# Computed values of density of states near the Fermi level and density for crystals that contain tellurium

The following table contains the density of states near the Fermi level and density of 9 crystals that contain tellurium. All values are calculated, using PBE+D3(BJ) in the unnamed code.

```
crystal            DOS within 0.2 eV of the Fermi level (states/eV per atom)  density (g/cm³)
TaWTe2S2 (P-6m2)                                                       0.612             8.95
Sn2TeSe3 (P3m1)                                                        0.512             6.29
Ti3Te2S4 (P-3m1)                                                       0.412             4.83
Ti3Te2Se4 (P-3m1)                                                      0.396             6.00
SrHfTe6 (Amm2)                                                         0.356             7.34
Pt3Te2Se4 (P3m1)                                                       0.328            10.09
VMoTe2S2 (P3m1)                                                        0.291             6.33
CaTe3N (R-3)                                                           0.256             5.23
InBiTe2S (R3m)                                                         0.239             7.07
```

The highest density of states near the Fermi level in the table belongs to TaWTe2S2, at 0.612 states/eV per atom. The lowest belongs to InBiTe2S, at 0.239 states/eV per atom. For these crystals, knowing the density gives little indication of the density of states near the Fermi level. Sn2TeSe3 and VMoTe2S2 have nearly the same density (6.29 g/cm³ and 6.33 g/cm³) but clearly different values of the density of states near the Fermi level (0.512 states/eV per atom and 0.291 states/eV per atom). It should be recorded that these results do not show which of the crystals can actually be prepared. Some are known only from calculation.